Calculated mean nearest-neighbour distance, density and formation energy for 9 crystals that contain zirconium are tabulated here. Method: r2SCAN, program: VASP 6.6.1. The mean atomic mass is not a calculated result. It follows from the formula.

```
crystal     structure  mean atomic mass (u)  mean nearest-neighbour distance (Å)  density (g/cm³)  formation energy (eV/atom)
ZrSnTe4          Cmmm                   120                                 2.89              5.8                      -0.428
ZrHfTi2Si8         Pm                    49                                 2.52              5.3                      -0.555
BaZrPI            R3m                    97                                 2.88              5.4                      -1.276
Zr2HfVN4         C2/m                    58                                 2.21              8.6                      -1.823
ZrTiGe2O6       Fm-3m                    38                                 2.12              5.0                      -2.172
ZrSO           P4/nmm                    46                                 2.38              5.6                      -2.807
SrLiZrNbO6      F-43m                    37                                 2.16              4.7                      -3.145
ZrHf2NbO8       P-42m                    56                                 2.03              8.5                      -3.521
ZrHfO4         P4/mmm                    56                                 2.19              8.5                      -3.795
```

The mean nearest-neighbour distance and the formation energy tend to rise together, with some exceptions. ZrHfO4 and ZrTiGe2O6 run against this: ZrHfO4 has the larger mean nearest-neighbour distance (2.19 Å against 2.12 Å), yet its formation energy is lower, -3.795 eV/atom against -2.172 eV/atom. The mean nearest-neighbour distance spans 2.03 Å (ZrHf2NbO8) to 2.89 Å (ZrSnTe4). The mean nearest-neighbour distance of Zr2HfVN4 is 2.21 Å, that of ZrHfO4 is 2.19 Å, nearly the same. The formation energy is -1.823 eV/atom for Zr2HfVN4 but -3.795 eV/atom for ZrHfO4.